### A comparison of density, mean nearest-neighbour distance and band gap for crystals of space group P-43m

The table below lists the density, mean nearest-neighbour distance and band gap of 13 crystals of space group P-43m, all of which were calculated with OFR2 in VASP.

```
crystal      density (g/cm³)  mean nearest-neighbour distance (Å)  band gap (eV)
Si4Ge3C                 3.96                                2.150            0.0
Ti4PdPt3Ge4             9.40                                2.556            1.0
ScB3N4                  3.51                                1.699            3.0
Nb4Co4SiGe3             7.94                                2.429            1.1
Zr4PdPt3Ge4             9.71                                2.649            1.0
Cd4TeSe3                5.70                                2.666            0.7
Si4GeC3                 3.61                                1.998            0.0
In7Au4Pd               10.48                                2.791            0.0
InAu4Pd7               12.01                                2.638            0.0
Nb4Co4Si3Ge             7.24                                2.416            1.0
Cu3AsS4                 4.53                                2.264            0.0
Cd4Te3Se                5.80                                2.719            0.8
Hf4PdPt3Ge4            12.45                                2.631            1.0
```

In most cases, the crystals with a higher density are also the ones whose mean nearest-neighbour distance is larger, so the two properties tend to rise together. When Ti4PdPt3Ge4 and Cd4TeSe3 are compared, the tendency is reversed: Ti4PdPt3Ge4 has the higher density, 9.40 g/cm³ against 5.70 g/cm³, yet its mean nearest-neighbour distance is smaller, 2.556 Å against 2.666 Å. The series Ti4PdPt3Ge4 2.556 Å, Zr4PdPt3Ge4 2.649 Å, Hf4PdPt3Ge4 2.631 Å shows no steady trend in mean nearest-neighbour distance as one element is replaced by the next one down its group.